The table below lists the ionisation energy, minimum direct gap, mean nearest-neighbour distance and surface energy of 10 films with (110) faces, as calculated with PBEsol in Quantum ESPRESSO 7.5.

| crystal | crystal structure | film | ionisation energy (eV) | minimum direct gap (eV) | mean nearest-neighbour distance (Å) | surface energy (J/m²) |
|---|---|---|---|---|---|---|
| TiO2(110) | rutile | 13.0 Å | 7.4 | 2.071 | 1.863 | 0.532 |
| LiCl(110) | rock salt | 9.0 Å | 6.6 | 5.061 | 2.428 | 0.387 |
| NaBr(110) | rock salt | 10.5 Å | 5.9 | 3.621 | 2.893 | 0.296 |
| RbBr(110) | CsCl type | 11.5 Å | 5.3 | 3.700 | 3.484 | 0.170 |
| ZnCdTe2(110) | I-42d | 6.7 Å | 5.2 | 1.648 | 2.635 | 0.321 |
| InCuTe2(110) | I-42d | 6.5 Å | 4.8 | 0.657 | 2.581 | 0.352 |
| MgO(110) | rock salt | 11.9 Å | 4.7 | 2.157 | 2.053 | 2.322 |
| AlN(110) | rock salt | 17.2 Å | 4.6 | 1.259 | 1.984 | 3.380 |
| GaSb(110) | zinc blende | 10.8 Å | 4.5 | 0.744 | 2.634 | 0.574 |
| YN(110) | rock salt | 6.9 Å | 2.9 | 0.984 | 2.220 | 2.185 |

With 5.061 eV, LiCl(110) shows the largest minimum direct gap of the set, while InCuTe2(110), with 0.657 eV, shows the smallest. A tendency can be seen for the minimum direct gap to be larger in those crystals whose ionisation energy is higher. An exception is TiO2(110) compared with RbBr(110): its ionisation energy is higher, 7.4 eV against 5.3 eV, yet its minimum direct gap, 2.071 eV, is smaller than the 3.700 eV of RbBr(110). The same departure is seen for ZnCdTe2(110) relative to MgO(110): with 5.2 eV against 4.7 eV, ZnCdTe2(110) has the higher ionisation energy, and yet its minimum direct gap (1.648 eV) is smaller than that of MgO(110) (2.157 eV). With almost equal ionisation energy, namely 5.3 eV for RbBr(110) and 5.2 eV for ZnCdTe2(110), the two crystals nevertheless show a clear difference in minimum direct gap: 3.700 eV and 1.648 eV.